Using VASP 6.6.1 with G0W0@PBE, I calculated the band gaps of 16 crystals that contain titanium, and these are the values. All structures come from an earlier relaxation with PBE. I list the mean atomic mass for reference. It comes from the formula, not from the calculations.

```
crystal       structure  band gap (eV)  mean atomic mass (u)
TiC                P3m1          0.247                    30
TiNiSn     half-Heusler          0.691                    75
HfTiSe4          P2_1/m          0.885                    90
Mg2ZrTiS6            R3          2.114                    38
Sr2TiPbO6          I4/m          2.553                    53
ZrTiO4           P4/mmm          2.678                    34
TiO2           I4_1/amd          3.516                    27
Ba2ZrTiO6         Fm-3m          3.720                    51
BaCaTi2O6          Pmm2          3.776                    37
TiSnO4            I-4m2          3.935                    38
PbTiO3             Amm2          3.939                    61
TiO2               Pbcn          3.965                    27
Ca2ZrTiO6          I4/m          4.501                    32
Rb2TiCl6          Fm-3m          4.936                    48
LaTiTaO6           P312          5.251                    52
Ti2SnO6            C222          5.542                    34
```

In this table I see no clear relation between the band gap and the mean atomic mass. Averaged over the 11 crystals that contain oxygen, the band gap is 3.943 eV, against 1.775 eV for the rest.